All density and lattice parameter a values for the 10 crystals of space group P-43m that contain tin below were calculated in VASP at the PBE level.

```
crystal  density (g/cm³)  a (Å)
SiSn7               5.18  6.507
Y4Sn3N4             5.04  6.323
Si3Sn4              4.43  5.938
Ge7Sn               5.10  5.888
Hf3SnS4             7.37  5.608
AlSn4               5.53  5.323
Cd4Sn               6.27  5.320
SnSe4               5.37  5.121
SnP4                3.08  5.076
SnS4                3.65  4.826
```

The lattice parameter a ranges from 4.826 Å for SnS4 up to 6.507 Å for SiSn7. No consistent pattern links the lattice parameter a to the density among the crystals listed. Although the lattice parameter a of SnSe4 (5.121 Å) is almost equal to that of SnP4 (5.076 Å), their densities differ markedly, at 5.37 g/cm³ and 3.08 g/cm³.